## Crystals that contain oxygen: maximum atomic spin moment and formation energy

We calculated the maximum atomic spin moment and formation energy of 11 crystals that contain oxygen. The method was PBE+U, and the program was VASP 6.6.1. The column for mean atomic mass needs no calculation. The formula of each crystal determines it.

| crystal | structure | max. spin moment of an atom (μB) | formation energy (eV/atom) | mean atomic mass (u) |
|---|---|---|---|---|
| La5MnOs3O16 | P-1 | 4.53 | -2.80 | 63.0 |
| Ba2Sr2Mn2O7 | P2_1/c | 3.81 | -2.71 | 51.7 |
| Cr2O3F | Amm2 | 2.81 | -2.32 | 28.5 |
| V4MnFeO12 | C2 | 4.56 | -2.27 | 28.1 |
| V2CoO4 | I4_1/amd | 2.69 | -2.23 | 32.1 |
| V4Mn2O13 | Fmmm | 3.73 | -2.13 | 27.5 |
| BaSr2Co3O6 | P6_322 | 2.51 | -1.98 | 48.8 |
| Cr2InSbO8 | C2/c | 2.23 | -1.79 | 39.0 |
| K2NiSn2O6 | C222_1 | 1.78 | -1.73 | 42.8 |
| Mn2Pb5BiO10 | I4/mmm | 3.70 | -1.49 | 84.2 |
| Na6CoO4 | P4_2/nmc | 2.67 | -1.43 | 23.7 |

Crystals with a larger maximum atomic spin moment tend to have a lower formation energy. The trend is not strict. Mn2Pb5BiO10 and BaSr2Co3O6 run against this trend. Mn2Pb5BiO10 has the larger maximum atomic spin moment (3.70 μB against 2.51 μB). Yet its formation energy is higher, at -1.49 eV/atom against -1.98 eV/atom. V4MnFeO12 and Ba2Sr2Mn2O7 likewise depart from the tendency. Of the two, V4MnFeO12 has the larger maximum atomic spin moment (4.56 μB against 3.81 μB). Its formation energy (-2.27 eV/atom) is still higher than that of Ba2Sr2Mn2O7 (-2.71 eV/atom). V4Mn2O13 and Mn2Pb5BiO10 are almost equal in maximum atomic spin moment. They are far apart in formation energy: -2.13 eV/atom against -1.49 eV/atom. Their values of maximum atomic spin moment are 3.73 μB and 3.70 μB. Of all crystals listed, Na6CoO4 has the highest formation energy (-1.43 eV/atom). La5MnOs3O16 has the lowest formation energy (-2.80 eV/atom).